### Crystals that contain antimony and their computed transverse speed of sound and Poisson's ratio

For 12 crystals that contain antimony I ran MACE-MPA-0 calculations in MACE. The table shows the resulting transverse speed of sound and Poisson's ratio. The average atomic mass is fixed by the formula, so it doesn't depend on the calculations.

| crystal | transverse speed of sound (km/s) | mean atomic mass (u) | Poisson's ratio |
|---|---|---|---|
| InBiSbAs (R3m) | 1.245 | 130.12 | 0.37 |
| InCu2Au2Sb (I4mm) | 1.337 | 126.27 | 0.39 |
| Al2Ga3InSb6 (Cm) | 1.523 | 92.38 | 0.31 |
| SnPbBiSbCl2O4 (Amm2) | 1.524 | 79.15 | 0.31 |
| Ga2In3Sb5 (R3m) | 1.924 | 109.27 | 0.30 |
| GaInSb2 (Cm) | 1.983 | 107.02 | 0.29 |
| Al2GaIn3Sb4As2 (Cm) | 2.137 | 92.09 | 0.30 |
| Ga5Sb4As (Imm2) | 2.215 | 91.06 | 0.28 |
| Ga5SbAs2P2 (R3m) | 2.627 | 68.22 | 0.28 |
| GaB5Sb3As3 (Cm) | 2.698 | 59.48 | 0.32 |
| Ba2SbPO6 (Fm-3m) | 2.777 | 52.34 | 0.33 |
| Na2NbSbO6 (R-3) | 2.817 | 35.66 | 0.28 |

Of all the entries, Na2NbSbO6 comes out with the highest transverse speed of sound (2.817 km/s), while the lowest transverse speed of sound belongs to InBiSbAs (1.245 km/s). As a rough trend, the entries with a higher transverse speed of sound have a lower mean atomic mass. One case that doesn't fit is Ga2In3Sb5 compared with Al2Ga3InSb6. The transverse speed of sound of Ga2In3Sb5 is 1.924 km/s and that of Al2Ga3InSb6 is 1.523 km/s, but the mean atomic mass of Ga2In3Sb5 (109.27 u) is higher than the 92.38 u of Al2Ga3InSb6. Taking only the 6 crystals that contain indium, the average transverse speed of sound is 1.692 km/s. The remaining crystals average 2.443 km/s.

As a caveat, this kind of calculation can't tell which of these crystals can be made, and a few exist only on paper.